We report the band gap, elastic constant C33 and Debye temperature of 7 crystals of space group R-3. Every value results from a calculation with r2SCAN+D3(BJ) in the unnamed code.

```
crystal	band gap (eV)	C33 (GPa)	elastic Debye temperature (K)
Al2O3	7.0	375	978.3
MgTiO3	4.1	288	762.5
MgGeO3	5.0	320	732.0
MgSnO3	3.6	251	579.8
NaNbO3	4.6	107	462.5
Lu2O3	4.3	178	393.1
NaTaO3	5.3	106	379.2
```

With 7.0 eV, Al2O3 reaches the largest band gap of the set. MgSnO3 marks the other end with 3.6 eV. No systematic connection between elastic constant C33 and band gap appears in these data. We split the table into the 3 crystals that contain magnesium and the others. Their mean band gap is 4.2 eV and 5.3 eV, respectively.